Crystals that contain lithium, computed Young's modulus and effective hole mass

For 13 crystals that contain lithium, Young's modulus and effective hole mass were calculated with LDA, using SIESTA. The results are tabulated below.

```
crystal     structure  Young's modulus (GPa)  hole mass (mₑ)
Na2LiSb        P6_3mc                   28.0             0.3
LiAgCl2          R-3m                   39.1             0.9
NaLi5Sb2         P3m1                   55.7             0.4
LiYTe2           R-3m                   61.4             0.4
Li4I3Cl          P3m1                   13.4             0.8
LiGaS2           P3m1                   50.8             0.8
LiAu3O2          R-3m                   18.7             0.2
Li3TaS4         P-43m                   15.9             1.7
Na2Li2TeSe        R3m                   33.8             0.6
Li2TaNbO6         R-3                  254.4             1.6
LiInS2           P3m1                   41.5             0.7
LiAl2AgTe4        I-4                   41.1             0.4
LiAuS2           Pnnm                   40.0             1.1
```

Li3TaS4 has the largest effective hole mass, 1.7 mₑ. LiAu3O2 has the smallest, 0.2 mₑ. In this set, effective hole mass does not follow Young's modulus in any clear way. For the 4 crystals that contain sulfur, the mean effective hole mass comes to 1.1 mₑ. The other crystals give 0.6 mₑ.